Calculations with HSE06@PBE in GPAW 26.7.0 yielded the ionisation energy, band gap and electron affinity of 11 films with (110) faces, which are listed below. Prior to these calculations, the geometries were relaxed with PBE.

| crystal | crystal structure | film | ionisation energy (eV) | band gap (eV) | electron affinity (eV) |
|---|---|---|---|---|---|
| RbKCl2(110) | P4/mmm | 13.1 Å | 7.09 | 6.006 | 1.1 |
| SiSe2(110) | I-42d | 6.3 Å | 6.78 | 2.762 | 4.0 |
| CdS(110) | zinc blende | 4.2 Å | 6.67 | 2.964 | 3.7 |
| SnSeS(110) | Imma | 5.4 Å | 6.37 | 1.744 | 4.6 |
| BP(110) | zinc blende | 8.0 Å | 6.13 | 1.418 | 4.7 |
| SiC(110) | zinc blende | 7.7 Å, H-capped | 5.72 | 3.034 | 2.7 |
| CdTe(110) | – | 9 Å, Te at the surface | 5.72 | 2.013 | 3.7 |
| SnC(110) | zinc blende | 3.6 Å, H-capped | 5.52 | 3.765 | 1.8 |
| Na4H3F(110) | P4/mmm | 9.6 Å | 5.09 | 4.303 | 0.8 |
| BaO(110) | rock salt | 9.9 Å | 3.77 | 2.646 | 1.1 |
| RbAu(110) | CsCl type | 17.8 Å | 3.67 | 0.980 | 2.7 |

As a rule, though not without exceptions, crystals whose electron affinity is larger have a smaller band gap. One departure from the trend involves SiSe2(110) and RbAu(110): SiSe2(110) has the larger electron affinity of the two (4.0 eV versus 2.7 eV) but the larger band gap (2.762 eV versus 0.980 eV). A further exception is found for SiC(110) and BaO(110). Although SiC(110) has the larger electron affinity (2.7 eV against 1.1 eV), its band gap is larger than that of BaO(110) (3.034 eV against 2.646 eV). Of all entries, BP(110) shows the largest electron affinity, 4.7 eV, and Na4H3F(110) the smallest, 0.8 eV.